# Crystals of space group Fm-3m that contain ruthenium: minimum optical phonon frequency and lattice parameter a

The minimum optical phonon frequency and lattice parameter a of 7 crystals of space group Fm-3m that contain ruthenium were calculated with Quantum ESPRESSO at the PBEsol level and are collected in the table. Note on the columns: the mean atomic mass is taken from the formula, not calculated.

| crystal | min. optical phonon at Γ (cm⁻¹) | a (Å) | mean atomic mass (u) |
|---|---|---|---|
| V3Ru | 245 | 5.9056 | 63.47 |
| Ba2RuH6 | 99 | 7.9490 | 42.42 |
| Sr2ScRuO6 | -125 | 7.9421 | 41.73 |
| Ca2ScRuO6 | -212 | 7.8499 | 32.22 |
| Sr2RuH6 | 135 | 7.5194 | 31.37 |
| Ca2RuH6 | 188 | 7.1217 | 20.81 |
| Mg2RuH6 | 181 | 6.5769 | 17.30 |

The lattice parameter a ranges from 5.9056 Å for V3Ru to 7.9490 Å for Ba2RuH6. The minimum optical phonon frequency generally runs against the lattice parameter a: where one is larger, the other is usually lower. The tendency does not hold for Ba2RuH6 against Ca2ScRuO6: the lattice parameter a is larger for Ba2RuH6 (7.9490 Å against 7.8499 Å), whereas its minimum optical phonon frequency is higher (99 cm⁻¹ against -212 cm⁻¹).

The phonon frequencies below give imaginary modes as negative values. Such a mode means the structure cannot be stable in this form.